The table lists the band gaps of 6 crystals of space group P6_3/mmc, which we calculate with rev-vdW-DF2 in CP2K. Before these calculations, we relax the crystal structures with PBE+D3(BJ). Unlike the other columns, the mean atomic mass results from the formula alone.

```
crystal  band gap (eV)  mean atomic mass (u)
WS2               0.85                 82.65
WSe2              0.83                113.93
MoS2              0.75                 53.36
NbSe2             0.00                 83.62
IrS2              0.00                 85.45
TaSe2             0.00                112.96
```

For these crystals, knowing the band gap tells us little about the mean atomic mass.